For 6 point defects in crystals that contain fluorine, the maximum atomic spin moment and maximum gap near the Fermi level were calculated with SIESTA 5.4.2 at the revPBE level. The results are given in the table. All structures had been relaxed previously, using PBE.

| crystal | crystal structure | defect | max. spin moment of an atom (μB) | max. gap near the Fermi level (eV) |
|---|---|---|---|---|
| CaMnF4 | I4/mcm | Ba-doped, cell of 24 atoms | 4.7 | 2.6 |
| MnZnF4 | Cmmm | Mn vacancy, cell of 23 atoms | 4.6 | 1.3 |
| KAuF4 | I4/mcm | Se-doped, cell of 24 atoms | 0.8 | 0.5 |
| BaIF | P4/nmm | Te-doped, cell of 24 atoms | 0.7 | 3.6 |
| KBe2BO3F2 | R32 | Ge-doped, cell of 36 atoms | 0.5 | 3.8 |
| CaSnF6 | R-3 | In-doped, cell of 32 atoms | 0.1 | 5.3 |

Crystals with a larger maximum atomic spin moment tend to have a smaller maximum gap near the Fermi level. Ba-doped CaMnF4 goes against this: its maximum atomic spin moment is larger than that of Se-doped KAuF4 (4.7 μB against 0.8 μB), yet its maximum gap near the Fermi level is larger (2.6 eV against 0.5 eV). The largest maximum gap near the Fermi level in the table is found for In-doped CaSnF6 (5.3 eV), and the smallest for Se-doped KAuF4 (0.5 eV).